**Crystals that contain mercury and their maximum atomic spin moment and formation energy**

The maximum atomic spin moment and formation energy of 14 crystals that contain mercury were calculated with PBE in VASP, and the results are collected in the following table. The mean atomic mass is not a result of the calculations but follows directly from the chemical formula.

```
crystal      structure  max. spin moment of an atom (μB)  formation energy (eV/atom)  mean atomic mass (u)
EuLu3Cd2Hg2      P-4m2                              6.56                      −0.366                   163
GdCdHg        P6_3/mmc                              6.85                      −0.408                   157
MnHgPb           P-43m                              3.96                       0.377                   154
GdMgHgPt         F-43m                              6.80                      −0.681                   144
Zr3V2HgPb3    P6_3/mcm                              0.77                       0.066                   133
NaGdInHg        P4/nmm                              6.79                      −0.332                   124
La3CoNi2Hg        Cmcm                              0.00                      −0.282                   113
MnHgSe2            R3m                              4.32                      −0.291                   103
MnHgPI            P3m1                              3.20                      −0.057                   103
V5Hg3B        P6_3/mcm                              1.29                       0.224                    96
Tl2Ni9Hg          I4mm                              0.33                       0.222                    95
Zn4Fe2Hg          P2/m                              2.22                       0.137                    82
Al4NiHg2          Cmcm                              0.00                      −0.001                    81
Mn2HgS3           Imm2                              4.32                      −0.394                    68
```

The mean maximum atomic spin moment is 6.81 μB for the 3 crystals that contain gadolinium and 2.45 μB for all other crystals in the table. Formation energy and maximum atomic spin moment are negatively correlated in this set: crystals whose formation energy is higher mostly have a smaller maximum atomic spin moment. The trend does not hold for MnHgPb and La3CoNi2Hg. Although the formation energy of MnHgPb, 0.377 eV/atom, is higher than that of La3CoNi2Hg, −0.282 eV/atom, the maximum atomic spin moment of MnHgPb (3.96 μB) is larger than that of La3CoNi2Hg (0.00 μB).